Calculated change in volume per atom and maximum atomic spin moment of point defects in crystals that contain vanadium

Listed here are 10 point defects in crystals that contain vanadium together with their change in volume per atom and maximum atomic spin moment, as calculated in VASP at the PBE level.

| crystal | crystal structure | defect | change in volume (%) | max. spin moment of an atom (μB) |
|---|---|---|---|---|
| Zr2VN3 | P-3m1 | 25% Ti | −4.319 | 0.000 |
| VSiC2 | P3m1 | 5.56% P | 2.238 | 0.000 |
| VWC2 | Pmm2 | 12.5% B | 1.270 | 0.089 |
| V3Ga | Pm-3n | Al-doped, cell of 32 atoms | 0.163 | 0.204 |
| VInC2 | P3m1 | 6.25% N | −0.443 | 0.326 |
| VO2 | rutile | 25% Bi, +2.4% biaxial strain in the (001) plane | 10.457 | 0.893 |
| MgVAs2 | P6_3/mmc | Au-doped, cell of 32 atoms | 2.275 | 0.903 |
| Ti3VO8 | Pm | Cl-doped, cell of 24 atoms | 0.491 | 1.397 |
| VO | I4/mmm | Fe-doped, cell of 32 atoms | 0.718 | 3.129 |
| V2Mn2O7 | C2/m | 16.7% Ti | −0.277 | 4.179 |

VO2 with 25% Bi has the largest change in volume per atom in the table, at 10.457 %, while Zr2VN3 with 25% Ti has the smallest, at −4.319 %. The maximum atomic spin moment shows no obvious dependence on the change in volume per atom across the table.